### Table of distance to the site's neighbours and change in volume per atom for point defects in crystals that contain ruthenium

The table holds the distance to the site's neighbours and change in volume per atom of 6 point defects in crystals that contain ruthenium. All values are my own calculations with GFN1-xTB, run in tblite.

```
crystal	crystal structure	defect	mean distance to neighbours (Å)	change in volume (%)
TiRu3O8	Cmmm	Cl-doped, cell of 24 atoms	2.3485	6.6
Ru2O3	C2/c	4.17% F	2.2855	1.5
RuO2	I4_1/amd	25% Sb	2.1404	0.8
Ru	hcp	2.78% Au	2.7568	0.6
RhRu9	P-6m2	2.78% Pd	2.7431	0.4
IrRu3O8	Pmmm	6.25% N	1.9058	0.1
```

Cl-doped TiRu3O8 has the largest change in volume per atom in the table, 6.6 %, and IrRu3O8 with 6.25% N the smallest, 0.1 %. In this set the distance to the site's neighbours does not follow the change in volume per atom in any clear way.